The defect formation energy, outward shift of the neighbours and maximum shift of a host atom of 8 point defects in crystals that contain zirconium were calculated with PET-OMat-S in UPET and are tabulated below.

```
crystal    crystal structure                                                       defect  defect formation energy (eV)  mean outward shift of neighbours (Å)  max. shift of a host atom (Å)
Zr6AlSiC4              P-6m2                   Zr vacancy (site 2 of 3), cell of 35 atoms                         4.705                                   0.2                           0.76
Zr8C3N5                   Cm                    N vacancy (site 5 of 5), cell of 31 atoms                         3.201                                   0.1                           0.11
ZrTi3Si4                  Pm                   Ti vacancy (site 3 of 3), cell of 31 atoms                         3.196                                   0.0                           0.09
ZrHfTaSe6                  –  Se vacancy (next to 1 Hf and 2 Zr), sheet, cell of 26 atoms                         2.509                                   0.3                           0.42
ZrTiSi4                 F222   Si vacancy (next to 9 Si, 2 Ti and 3 Zr), cell of 35 atoms                         2.119                                   0.0                           0.07
Zr5CdPb3            P6_3/mcm                                 Cd vacancy, cell of 35 atoms                         0.570                                  −0.1                           0.13
Zr3HfO8                P-4m2            Hf-on-Zr antisite (site 1 of 2), cell of 48 atoms                        −0.269                                   0.0                           0.02
Zr2NbMoC4               C2/m                          Zr-on-Nb antisite, cell of 32 atoms                        −0.560                                   0.0                           0.04
```

The largest maximum shift of a host atom, 0.76 Å, belongs to the Zr vacancy in Zr6AlSiC4, the smallest, 0.02 Å, to the Hf-on-Zr antisite in Zr3HfO8. Crystals with a higher defect formation energy generally have a larger maximum shift of a host atom. The N vacancy in Zr8C3N5 departs from this: its defect formation energy is higher than that of the Se vacancy in ZrHfTaSe6 (3.201 eV against 2.509 eV), yet its maximum shift of a host atom is smaller (0.11 Å against 0.42 Å).

Each defect is neutral, and its energy assumes that atoms are exchanged with the pure elements.